The table below lists the maximum gap near the Fermi level, change in volume per atom and distance to the site's neighbours I have calculated so far for 14 point defects in crystals that contain zinc, using r2SCAN in the unnamed code.

```json
[
  {"crystal": "HgZnTe2", "crystal structure": "R3m", "defect": "Au-doped, cell of 28 atoms", "max. gap near the Fermi level (eV)": 0.291, "change in volume (%)": -0.04, "mean distance to neighbours (Å)": 2.7370},
  {"crystal": "ZnCdTeSe", "crystal structure": "Cm", "defect": "8.33% Al", "max. gap near the Fermi level (eV)": 0.714, "change in volume (%)": 0.88, "mean distance to neighbours (Å)": 2.5871},
  {"crystal": "ZnTe", "crystal structure": "zinc blende", "defect": "12.5% Ga", "max. gap near the Fermi level (eV)": 0.755, "change in volume (%)": 2.55, "mean distance to neighbours (Å)": 2.7558},
  {"crystal": "MgZnSe2", "crystal structure": "R-3m", "defect": "P-doped, cell of 52 atoms", "max. gap near the Fermi level (eV)": 0.847, "change in volume (%)": -0.29, "mean distance to neighbours (Å)": 2.5719},
  {"crystal": "ZnCd2Te3", "crystal structure": "Imm2", "defect": "Ga-doped, cell of 30 atoms", "max. gap near the Fermi level (eV)": 0.990, "change in volume (%)": 0.00, "mean distance to neighbours (Å)": 2.7945},
  {"crystal": "ZnCu2GeS4", "crystal structure": "Pmn2_1", "defect": "Si-doped, cell of 32 atoms", "max. gap near the Fermi level (eV)": 1.057, "change in volume (%)": -0.81, "mean distance to neighbours (Å)": 2.1544},
  {"crystal": "ZnCd4Te4Se", "crystal structure": "I-4m2", "defect": "Al-doped, cell of 50 atoms", "max. gap near the Fermi level (eV)": 1.089, "change in volume (%)": 0.02, "mean distance to neighbours (Å)": 2.6574},
  {"crystal": "Zn2Cd2SeS3", "crystal structure": "R3m", "defect": "In-doped, cell of 32 atoms", "max. gap near the Fermi level (eV)": 1.320, "change in volume (%)": 1.17, "mean distance to neighbours (Å)": 2.5597},
  {"crystal": "MgZn3O4", "crystal structure": "P3m1", "defect": "Cl-doped, cell of 32 atoms", "max. gap near the Fermi level (eV)": 1.604, "change in volume (%)": 4.40, "mean distance to neighbours (Å)": 2.4045},
  {"crystal": "BaZn2O3", "crystal structure": "Immm", "defect": "10% In", "max. gap near the Fermi level (eV)": 1.773, "change in volume (%)": 3.13, "mean distance to neighbours (Å)": 2.1565},
  {"crystal": "Mg2ZnO3", "crystal structure": "P-3m1", "defect": "Sb-doped, cell of 36 atoms", "max. gap near the Fermi level (eV)": 1.893, "change in volume (%)": 5.96, "mean distance to neighbours (Å)": 2.2986},
  {"crystal": "MgZnO2", "crystal structure": "Cm", "defect": "La-doped, cell of 32 atoms", "max. gap near the Fermi level (eV)": 2.326, "change in volume (%)": 5.19, "mean distance to neighbours (Å)": 2.2614},
  {"crystal": "Mg3ZnO4", "crystal structure": "Pm-3m", "defect": "8.33% Bi", "max. gap near the Fermi level (eV)": 2.640, "change in volume (%)": 7.92, "mean distance to neighbours (Å)": 2.3214},
  {"crystal": "ZnAlGaO4", "crystal structure": "Imma", "defect": "In-doped, cell of 28 atoms", "max. gap near the Fermi level (eV)": 3.105, "change in volume (%)": 3.94, "mean distance to neighbours (Å)": 2.0856}
]
```

I see a general tendency for a larger distance to the site's neighbours to go with a smaller maximum gap near the Fermi level. The trend fails for Mg3ZnO4 with 8.33% Bi and Si-doped ZnCu2GeS4. Mg3ZnO4 with 8.33% Bi leads in distance to the site's neighbours, 2.3214 Å to 2.1544 Å, and yet its maximum gap near the Fermi level of 2.640 eV is larger than the 1.057 eV of Si-doped ZnCu2GeS4. Another exception comes from Ga-doped ZnCd2Te3 and ZnCdTeSe with 8.33% Al. Although Ga-doped ZnCd2Te3 has the larger distance to the site's neighbours of the two (2.7945 Å versus 2.5871 Å), its maximum gap near the Fermi level (0.990 eV) is larger than that of ZnCdTeSe with 8.33% Al (0.714 eV). Of the crystals in the table, Ga-doped ZnCd2Te3 has the largest distance to the site's neighbours (2.7945 Å) and In-doped ZnAlGaO4 the smallest distance to the site's neighbours (2.0856 Å). Averaged over the 5 crystals that contain tellurium, the distance to the site's neighbours is 2.7064 Å. For the rest it is 2.3127 Å.